This table gives calculated values of the volumes per atom for 13 crystals that contain oxygen. The calculations used MACE-MPA-0 and were carried out in MACE. The mean atomic mass follows from the formula of each compound and is included for reference, not as a calculated result.

<table>
<tr><th>crystal</th><th>structure</th><th>mean atomic mass (u)</th><th>volume per atom (Å³)</th></tr>
<tr><td>Zn3SeO2</td><td>Imm2</td><td>51.18</td><td>15.280</td></tr>
<tr><td>KHgO</td><td>C2/m</td><td>85.23</td><td>26.017</td></tr>
<tr><td>Ga2CO</td><td>P3m1</td><td>41.86</td><td>12.685</td></tr>
<tr><td>Na5Li3O4</td><td>P-43m</td><td>16.65</td><td>12.609</td></tr>
<tr><td>RbBe2BO3F2</td><td>R32</td><td>22.26</td><td>13.368</td></tr>
<tr><td>CrWO6</td><td>Amm2</td><td>41.48</td><td>13.785</td></tr>
<tr><td>GdYV2O8</td><td>I-4m2</td><td>39.67</td><td>14.130</td></tr>
<tr><td>HfSnO4</td><td>I4_1md</td><td>60.20</td><td>12.717</td></tr>
<tr><td>HfTiSn2O6</td><td>Fm-3m</td><td>55.98</td><td>13.195</td></tr>
<tr><td>Al2CoO4</td><td>spinel</td><td>25.27</td><td>9.828</td></tr>
<tr><td>Sr2NbPbO6</td><td>I4/m</td><td>57.13</td><td>15.288</td></tr>
<tr><td>Lu2Y2S3O3</td><td>C2</td><td>67.19</td><td>20.128</td></tr>
<tr><td>BaSrAu4O8</td><td>I-4</td><td>81.49</td><td>15.357</td></tr>
</table>

The largest volume per atom in the table belongs to KHgO, with 26.017 Å³. The smallest volume per atom is that of Al2CoO4, with 9.828 Å³. As a rule, though with some deviations, the crystals whose mean atomic mass is higher are also those whose volume per atom is larger. A counterexample is provided by HfSnO4 and GdYV2O8. With a mean atomic mass of 60.20 u, HfSnO4 exceeds the 39.67 u of GdYV2O8 in this respect, yet its volume per atom is smaller: 12.717 Å³, as opposed to 14.130 Å³ for GdYV2O8.